We calculated the surface energy and mean nearest-neighbour distance of 11 films with (0001) faces with SevenNet-0, using SevenNet 0.13.0, and collected the results in the table.

| crystal | crystal structure | film | surface energy (J/m²) | mean nearest-neighbour distance (Å) |
|---|---|---|---|---|
| Ga3NO3(0001) | P6_3/m | 4.7 Å | 1.1 | 1.8139 |
| In2O3(0001) | R-3c | 4.9 Å | 1.0 | 2.0457 |
| FeCo2(0001) | P-3m1 | 6.1 Å | 1.4 | 2.3822 |
| Co(0001) | hcp | 6.0 Å | 1.9 | 2.4907 |
| TaCo3(0001) | R-3m | 4.1 Å | 2.0 | 2.4907 |
| Ni3Sn(0001) | P6_3/mmc | 4.2 Å | 1.2 | 2.4956 |
| WSi2(0001) | P6_422 | 4.4 Å | 1.4 | 2.5204 |
| TiTa2(0001) | P-3m1 | 5.7 Å | 2.6 | 2.6418 |
| Re(0001) | P6_3/mmc | 11.2 Å | 2.2 | 2.6975 |
| LaCl3(0001) | P6_3/m | 4.4 Å | 0.1 | 2.8177 |
| Ag(0001) | hcp | 14.4 Å | 0.7 | 2.9352 |

Sorting by mean nearest-neighbour distance does not sort the crystals by surface energy in any clear way, so the two seem unrelated in this table. Start with the extremes: the surface energy is highest for TiTa2(0001), at 2.6 J/m², and lowest for LaCl3(0001), at 0.1 J/m².